## Elastic constant C12, elastic constant C44 and shear modulus in crystals of three elements, calculated values

Values of elastic constant C12, elastic constant C44 and shear modulus for 13 crystals of three elements. They were calculated in VASP with PBEsol.

```json
[
  {"crystal": "Ga5InN6", "structure": "P4/mmm", "C12 (GPa)": 58.2, "C44 (GPa)": 176.0, "shear modulus (GPa)": 132.85},
  {"crystal": "ZrCO4", "structure": "I4_1/amd", "C12 (GPa)": 28.4, "C44 (GPa)": 126.5, "shear modulus (GPa)": 112.37},
  {"crystal": "Ga3AsP2", "structure": "I-4m2", "C12 (GPa)": 27.7, "C44 (GPa)": 62.9, "shear modulus (GPa)": 49.63},
  {"crystal": "Sr3V2O8", "structure": "R-3m", "C12 (GPa)": 54.9, "C44 (GPa)": 32.3, "shear modulus (GPa)": 36.84},
  {"crystal": "Sc5InN6", "structure": "P4/mmm", "C12 (GPa)": 92.0, "C44 (GPa)": 150.3, "shear modulus (GPa)": 146.97},
  {"crystal": "AlGaSe3", "structure": "R-3", "C12 (GPa)": 62.7, "C44 (GPa)": 19.3, "shear modulus (GPa)": 26.34},
  {"crystal": "Mg4SiGe", "structure": "P4/mmm", "C12 (GPa)": 29.2, "C44 (GPa)": 43.4, "shear modulus (GPa)": 43.70},
  {"crystal": "BaPbBi2", "structure": "P4/mmm", "C12 (GPa)": 32.3, "C44 (GPa)": 27.1, "shear modulus (GPa)": 19.31},
  {"crystal": "HfBeSi", "structure": "P6_3/mmc", "C12 (GPa)": 75.6, "C44 (GPa)": 148.2, "shear modulus (GPa)": 125.83},
  {"crystal": "AlAgTe2", "structure": "I-42d", "C12 (GPa)": 42.2, "C44 (GPa)": 23.8, "shear modulus (GPa)": 17.59},
  {"crystal": "AlCuIr2", "structure": "P4/mmm", "C12 (GPa)": 122.2, "C44 (GPa)": 157.6, "shear modulus (GPa)": 107.64},
  {"crystal": "KCuTe", "structure": "P6_3/mmc", "C12 (GPa)": 35.5, "C44 (GPa)": 13.8, "shear modulus (GPa)": 20.56},
  {"crystal": "TaFeSb", "structure": "half-Heusler", "C12 (GPa)": 111.1, "C44 (GPa)": 80.9, "shear modulus (GPa)": 95.72}
]
```

Ga5InN6 has the highest elastic constant C44 in the table, 176.0 GPa. KCuTe has the lowest elastic constant C44, 13.8 GPa. Elastic constant C44 and shear modulus tend to rise together. Where the elastic constant C44 is higher, the shear modulus is mostly higher. Compare BaPbBi2 with AlGaSe3. BaPbBi2 has the higher elastic constant C44 (27.1 GPa against 19.3 GPa), but its shear modulus is lower (19.31 GPa against 26.34 GPa).